VASP was used with RPBE+D4 to calculate lattice parameters a. The calculations cover 15 crystals with the rock-salt structure. The table below gives the results. The mean atomic mass is fixed by the composition. The calculations play no part in it.

| crystal | mean atomic mass (u) | a (Å) |
|---|---|---|
| KI | 83 | 7.1856 |
| BaS | 85 | 6.4408 |
| YSb | 105 | 6.1284 |
| HgTe | 164 | 6.0114 |
| SnSe | 99 | 5.9468 |
| NaCl | 29 | 5.7245 |
| InAs | 95 | 5.6541 |
| CdSe | 96 | 5.6462 |
| InP | 73 | 5.4458 |
| MgS | 28 | 5.1388 |
| WGe | 128 | 5.1074 |
| HfB | 95 | 4.7964 |
| CdO | 64 | 4.7509 |
| HfC | 95 | 4.6243 |
| WC | 98 | 4.3432 |

For KI, the lattice parameter a is 7.1856 Å. No other crystal in the table reaches this value. At the other end, WC has the smallest lattice parameter a, 4.3432 Å. No clear tendency links the lattice parameter a to the mean atomic mass in these data. For MgS the lattice parameter a is 5.1388 Å, and for WGe it is 5.1074 Å. These are close. The mean atomic mass is 28 u and 128 u, which is a clear difference.